## Density of states near the Fermi level and work function in films with (001) faces, computed values

The table lists density of states near the Fermi level and work function for 9 films with (001) faces, all calculated at the optB88-vdW level with VASP. All calculations start from structures relaxed with PBEsol.

\begin{tabular}{lrrrr}
\hline
crystal & crystal structure & film & DOS within 0.2 eV of the Fermi level (states/eV per atom) & work function (eV) \\
\hline
GeSb(001) & rock salt & 8.6 Å & 0.5 & 4.570 \\
ZrTi4N5(001) & Immm & 22.7 Å & 0.5 & 3.361 \\
Co4AsP3(001) & – & 11 Å, As at the surface & 0.5 & 5.037 \\
ZrN(001) & rock salt & 13.7 Å & 0.3 & 2.610 \\
Al3GaTl(001) & – & 12 Å, Tl at the surface & 0.4 & 3.849 \\
NiSeS(001) & P2\_1/c & 11.4 Å & 0.7 & 5.120 \\
Hf2Ta3C5(001) & – & 11 Å, Hf at the surface & 0.3 & 3.363 \\
NiGe(001) & Pnma & 5.7 Å & 0.5 & 4.569 \\
TaC(001) & – & 11 Å, Ta at the surface & 0.4 & 3.889 \\
\hline
\end{tabular}

A larger work function tends to come with a higher density of states near the Fermi level in this set. Compare TaC(001) with ZrTi4N5(001). The work function of TaC(001) is 3.889 eV, that of ZrTi4N5(001) 3.361 eV, and yet the density of states near the Fermi level of TaC(001) (0.4 states/eV per atom) is lower than that of ZrTi4N5(001) (0.5 states/eV per atom).